### Outward shift of the neighbours, maximum gap near the Fermi level and maximum shift of a host atom across point defects in crystals that contain bromine

The table below has 6 point defects in crystals that contain bromine in it. The columns are outward shift of the neighbours, maximum gap near the Fermi level and maximum shift of a host atom. None of it is measured. It all comes from r2SCAN+D3(BJ) runs in VASP 6.6.1.

| crystal | crystal structure | defect | mean outward shift of neighbours (Å) | max. gap near the Fermi level (eV) | max. shift of a host atom (Å) |
|---|---|---|---|---|---|
| BiBrO | P4/nmm | Bi vacancy, cell of 23 atoms | 0.244 | 2.768 | 0.25 |
| NaBiAsBr | R3m | Br vacancy, cell of 27 atoms | 0.134 | 0.519 | 0.17 |
| ZrBrN | Pmmn | N vacancy, cell of 23 atoms | 0.056 | 1.509 | 0.11 |
| BeBr2 | Ibam | Br vacancy, cell of 29 atoms | 0.007 | 2.234 | 0.34 |
| BiSBr | Pnma | S-on-Br antisite, cell of 24 atoms | −0.063 | 1.327 | 0.09 |
| H6C6Br3N | P2_1/m | C vacancy (site 6 of 6), cell of 31 atoms | −0.712 | 2.424 | 0.93 |

Now compare the maximum gap near the Fermi level with the maximum shift of a host atom. A larger maximum gap near the Fermi level mostly comes with a larger maximum shift of a host atom. Here's an exception. The maximum gap near the Fermi level of the Bi vacancy in BiBrO, 2.768 eV, is larger than the 2.234 eV of the Br vacancy in BeBr2. Even so, the maximum shift of a host atom of the Bi vacancy in BiBrO is smaller: 0.25 Å, where the Br vacancy in BeBr2 has 0.34 Å.